## Calculated change in volume per atom and distance to the site's neighbours of point defects in crystals that contain indium

This table gives the change in volume per atom and distance to the site's neighbours for 19 point defects in crystals that contain indium. The values come from calculations with CHGNet 0.3.0+D3(BJ), done in the chgnet package.

| crystal | crystal structure | defect | change in volume (%) | mean distance to neighbours (Å) |
|---|---|---|---|---|
| Sc2Al2InN5 | C2/m | S-doped, cell of 30 atoms | 4.93 | 2.46 |
| In2Si2O7 | C2/m | Bi-doped, cell of 33 atoms | 3.74 | 2.10 |
| InGaZnO4 | R3m | W-doped, cell of 28 atoms | 3.08 | 2.07 |
| GaInN2 | P-4m2 | Hg-doped, cell of 32 atoms | 2.68 | 2.24 |
| AlIn2Cu3O6 | C2/m | Pb-doped, cell of 36 atoms | 1.91 | 2.43 |
| In4AsP3 | P-43m | Sn-doped, cell of 32 atoms | 1.10 | 2.77 |
| AlInAsP | P3m1 | Mg-doped, cell of 36 atoms | 0.94 | 2.53 |
| LiInO2 | P4/nmm | 12.5% Mn, +1.5% biaxial strain in the (001) plane | 0.81 | 2.03 |
| GaInSeS | P3m1 | 8.33% As | 0.69 | 2.60 |
| Al2GaInSb2As2 | Pm | Sn-doped, +1.2% biaxial strain in the (001) plane, cell of 32 atoms | 0.66 | 2.76 |
| ScAl2InO6 | R3 | W-doped, cell of 40 atoms | 0.44 | 2.16 |
| Ga3InS4 | P3m1 | Si-doped, cell of 32 atoms | -0.56 | 2.26 |
| GaIn3Se4 | P3m1 | S-doped, cell of 32 atoms | -0.82 | 2.54 |
| GaIn3As4 | P-43m | Fe-doped, cell of 32 atoms | -1.22 | 2.30 |
| AlInO3 | R32 | Zn-doped, cell of 40 atoms | -1.27 | 2.19 |
| Ga3InSe3S | P3m1 | Si-doped, cell of 32 atoms | -1.34 | 2.36 |
| Ga2In2GeO8 | Cm | Al-doped, cell of 26 atoms | -1.81 | 1.95 |
| InSe | R3m | Mg-doped, cell of 28 atoms | -2.02 | 2.60 |
| Ga3InTe4 | P3m1 | 25% As | -6.30 | 2.50 |

No clear link between the change in volume per atom and the distance to the site's neighbours can be seen here. The 7 crystals that contain oxygen have a mean distance to the site's neighbours of 2.13 Å. For the others, the mean is 2.49 Å.